## Effective electron mass, mean nearest-neighbour distance and density of crystals of three elements

These are calculated values, not measured ones: effective electron mass, mean nearest-neighbour distance and density for 13 crystals of three elements, computed with r2SCAN using GPAW 26.7.0. The calculations do not produce the mean atomic mass. It is taken from the formula.

```
crystal          structure  mean atomic mass (u)  electron mass (mₑ)  mean nearest-neighbour distance (Å)  density (g/cm³)
CuRhO2                R-3m                    50                0.55                               1.8930              6.9
GeSnN2                Ima2                    55                0.26                               1.9547              6.5
ScInN2              P4/mmm                    47                0.14                               2.2856              6.5
Sr2SnO4             I4/mmm                    51                0.36                               2.1460              5.7
SrTiO3    cubic perovskite                    37                0.61                               2.1194              5.1
Si3SnC4              P-43m                    31                0.49                               1.9423              4.5
Li3AgSe2              R-3m                    48                0.46                               2.5401              4.5
SiSnSe4                I-4                    77                0.80                               2.3270              4.4
ScAlN2              P4/mmm                    25                0.29                               2.1553              4.1
LiGaSe2             Pna2_1                    59                0.29                               2.4426              4.1
Cs3MgBr5            I4/mcm                    91                0.36                               3.0165              3.7
NaScO2                R-3m                    25                1.16                               2.2055              3.6
GaB3P4               P-43m                    28                0.26                               2.0566              3.4
```

Sorting by effective electron mass does not put the density in any recognizable order. Of all entries, NaScO2 has the largest effective electron mass (1.16 mₑ), while the effective electron mass of ScInN2 is smallest (0.14 mₑ).